Mean nearest-neighbour distance, Poisson's ratio and shear modulus of crystals that contain tin

For 11 crystals that contain tin, the mean nearest-neighbour distance, Poisson's ratio and shear modulus were calculated with PET-OMAD-S using UPET, and the results are given below.

| crystal | mean nearest-neighbour distance (Å) | Poisson's ratio | shear modulus (GPa) |
|---|---|---|---|
| HgSnAsN (P3m1) | 2.262 | 0.3225 | 26.68 |
| ZnHgSnSe3S (P1) | 2.429 | 0.2561 | 17.19 |
| Si5Sn3 (Pm) | 2.436 | 0.2879 | 31.44 |
| Ge7Sn (P-43m) | 2.492 | 0.2601 | 33.74 |
| V3Sn (Pm-3n) | 2.521 | 0.3820 | 41.97 |
| Pd4Ge2SnPb (Cc) | 2.568 | 0.3541 | 37.46 |
| Lu2Au2GeSn (P3m1) | 2.770 | 0.3168 | 37.91 |
| LuSc3Au4Sn4 (P-43m) | 2.784 | 0.3047 | 41.78 |
| LuAuSn (half-Heusler) | 2.845 | 0.3154 | 38.22 |
| Sn4Te2SeS (C2/m) | 2.970 | 0.3043 | 21.86 |
| Sr2Sn (Pnma) | 3.338 | 0.2466 | 15.00 |

Crystals with a higher Poisson's ratio mostly had a higher shear modulus as well. One exception was HgSnAsN: its Poisson's ratio was higher than that of LuSc3Au4Sn4 (0.3225 against 0.3047), yet its shear modulus was lower (26.68 GPa against 41.78 GPa). The calculated shear modulus was highest for V3Sn (41.97 GPa) and lowest for Sr2Sn (15.00 GPa). ZnHgSnSe3S and Ge7Sn had nearly the same Poisson's ratio (0.2561 and 0.2601), but their shear modulus differed clearly (17.19 GPa against 33.74 GPa). The 3 crystals that contain lutetium had a mean shear modulus of 39.30 GPa, the others one of 28.17 GPa.